The 13 crystals of three elements below are listed with their Young's modulus and volume per atom, computed by SevenNet-0 in SevenNet 0.13.0.

```json
[
  {"crystal": "LaY4P5", "structure": "R-3m", "Young's modulus (GPa)": 106, "volume per atom (Å³)": 23.76},
  {"crystal": "Cu5Au3Sn8", "structure": "P-3m1", "Young's modulus (GPa)": 43, "volume per atom (Å³)": 20.82},
  {"crystal": "Ni3Sn2Sb2", "structure": "C2/m", "Young's modulus (GPa)": 38, "volume per atom (Å³)": 18.61},
  {"crystal": "GaPt2Sb", "structure": "Pmn2_1", "Young's modulus (GPa)": 55, "volume per atom (Å³)": 18.41},
  {"crystal": "Nb6CoRh", "structure": "Pm-3", "Young's modulus (GPa)": 132, "volume per atom (Å³)": 16.96},
  {"crystal": "Nb2SiS", "structure": "Imm2", "Young's modulus (GPa)": 124, "volume per atom (Å³)": 16.49},
  {"crystal": "HfTiSi4", "structure": "P2/c", "Young's modulus (GPa)": 141, "volume per atom (Å³)": 15.12},
  {"crystal": "TaRh6Mo", "structure": "P-6m2", "Young's modulus (GPa)": 160, "volume per atom (Å³)": 14.71},
  {"crystal": "WSnO5", "structure": "Pm", "Young's modulus (GPa)": 135, "volume per atom (Å³)": 14.27},
  {"crystal": "Al2CoRh", "structure": "Heusler", "Young's modulus (GPa)": 121, "volume per atom (Å³)": 12.72},
  {"crystal": "HfSi3C4", "structure": "P3m1", "Young's modulus (GPa)": 186, "volume per atom (Å³)": 11.68},
  {"crystal": "PtIrO4", "structure": "Cmmm", "Young's modulus (GPa)": 142, "volume per atom (Å³)": 11.17},
  {"crystal": "VMo2N3", "structure": "P-3m1", "Young's modulus (GPa)": 380, "volume per atom (Å³)": 9.71}
]
```

The Young's modulus is highest for VMo2N3 and lowest for Ni3Sn2Sb2, at 380 GPa and 38 GPa respectively. A higher Young's modulus mostly goes with a smaller volume per atom in these crystals. An exception is HfTiSi4: its Young's modulus is higher than that of Al2CoRh (141 GPa against 121 GPa), yet its volume per atom is larger (15.12 Å³ against 12.72 Å³). Crystals that contain tin (3 in the table) average 72 GPa in Young's modulus, against 155 GPa for the others.